I calculated the band gap, effective electron mass and effective hole mass of 6 crystals that contain lithium with PBEsol in Quantum ESPRESSO 7.5, and the table below lists the results. I took the mean atomic mass from the formula, not from the calculations.

| crystal | band gap (eV) | electron mass (mₑ) | hole mass (mₑ) | mean atomic mass (u) |
|---|---|---|---|---|
| LiLa4AuO8 (Cmmm) | 1.76 | 1.25 | 4.2 | 63.4 |
| SrLi2TaNbO7 (P4/nmm) | 1.60 | 0.43 | 1.6 | 40.6 |
| Li3InH8N4 (I-4) | 1.23 | 1.15 | 2.4 | 12.5 |
| Li3AgH4 (R-3m) | 1.06 | 0.14 | 0.2 | 16.6 |
| Li5AsO (F-43m) | 0.47 | 0.09 | 0.2 | 17.9 |
| LiAu7O4 (C2/m) | 0.41 | 1.87 | 0.2 | 120.8 |

On the whole the effective hole mass goes up with the band gap, with some exceptions. One exception is SrLi2TaNbO7: its band gap is larger than that of Li3InH8N4 (1.60 eV against 1.23 eV), yet its effective hole mass is smaller (1.6 mₑ against 2.4 mₑ). The band gap runs from 0.41 eV for LiAu7O4 up to 1.76 eV for LiLa4AuO8.